### Results for crystals of space group C222 that contain sulfur: density and lattice parameter c

Below are the density and lattice parameter c of 7 crystals of space group C222 that contain sulfur, all calculated with PET-MAD-S 1.6+D3(BJ) in UPET 0.3.1.

| crystal | density (g/cm³) | c (Å) |
|---|---|---|
| ZnCdHg8S10 | 7.014 | 5.8293 |
| Zn6Te4SeS | 5.514 | 5.8827 |
| Zn3SeS2 | 5.119 | 8.8079 |
| Cd10TeSe8S | 5.568 | 6.1131 |
| Mg6Te4SeS | 3.563 | 6.1949 |
| Cd6Te4SeS | 5.646 | 6.3312 |
| Hg6Te4SeS | 7.827 | 6.3771 |

Between the density and the lattice parameter c there is no clear connection in these results. In terms of lattice parameter c, the range runs from 5.8293 Å for ZnCdHg8S10 up to 8.8079 Å for Zn3SeS2.